# Table of ionisation energy, layer spacing and electron affinity for sheets that contain sulfur

The ionisation energy, layer spacing and electron affinity shown here were obtained from PBE+D3(BJ) calculations in VASP 6.6.1 for 9 sheets that contain sulfur.

| crystal | form | ionisation energy (eV) | layer spacing (Å) | electron affinity (eV) |
|---|---|---|---|---|
| Sb2TeSeS | 3 layers | 5.262 | 9.47 | 4.741 |
| MoS2 | 3 layers | 5.305 | 6.02 | 4.274 |
| Hf3TiS8 | 2 layers | 6.163 | 5.72 | 5.592 |
| SnS2 | 4 layers | 6.622 | 5.85 | 5.204 |
| Cu2WS4 | 3 layers | 5.690 | 4.92 | 4.194 |
| InS | turned 180°, S over In | 6.115 | 8.11 | 4.700 |
| PtS2 | parallel, S over S | 6.009 | 5.97 | 4.649 |
| CuH2SO5 | 2 layers | 7.001 | 5.07 | 6.383 |
| ZrS2 | 3 layers | 6.357 | 5.73 | 5.394 |

When the crystals were compared, those with a larger electron affinity mostly also had a higher ionisation energy. Sb2TeSeS and Cu2WS4 went against this. With 4.741 eV, Sb2TeSeS had a larger electron affinity than Cu2WS4, which had 4.194 eV. Even so, the ionisation energy of Sb2TeSeS, 5.262 eV, was lower than that of Cu2WS4, 5.690 eV. Another exception was Hf3TiS8 compared with SnS2. With 5.592 eV, Hf3TiS8 had the larger electron affinity (against 5.204 eV for SnS2), yet we obtained a lower ionisation energy for Hf3TiS8, 6.163 eV against 6.622 eV. Of all the crystals in the table, CuH2SO5 had the highest ionisation energy (7.001 eV), and Sb2TeSeS had the lowest ionisation energy (5.262 eV).